### Overview of the calculated density and mean nearest-neighbour distance of crystals that contain scandium

Listed below are the density and mean nearest-neighbour distance of 7 crystals that contain scandium, as calculated with rMS-RPBEl in VASP. The column of mean atomic masses is given by the formula of each crystal rather than by the calculations.

```
crystal,structure,density (g/cm³),mean atomic mass (u),mean nearest-neighbour distance (Å)
Lu3ScSb4,Pm-3m,8.0,132.11,3.018
ScInCu2,Heusler,7.3,71.72,2.768
Ba2ScRuO6,Fm-3m,6.2,51.67,2.180
Sc2TiN3,P-3m1,4.6,29.97,2.198
Ca2ScRuO6,Fm-3m,4.2,32.22,2.126
Sc3AgAs2Se2,P-4m2,4.0,68.82,2.638
Sc2C,Fd-3m,3.1,33.97,2.310
```

The largest mean nearest-neighbour distance in the table is found for Lu3ScSb4 (3.018 Å), and the smallest mean nearest-neighbour distance for Ca2ScRuO6 (2.126 Å). A broad positive relation between mean atomic mass and mean nearest-neighbour distance is seen: the crystals with a higher mean atomic mass mostly show a larger mean nearest-neighbour distance. Counter to the trend, Ba2ScRuO6 shows a mean nearest-neighbour distance of 2.180 Å, which is smaller than the 2.198 Å found for Sc2TiN3, even though Ba2ScRuO6 has the higher mean atomic mass (51.67 u against 29.97 u).

Calculations of this kind do not show whether all of these crystals can be made, and some of them exist only on paper.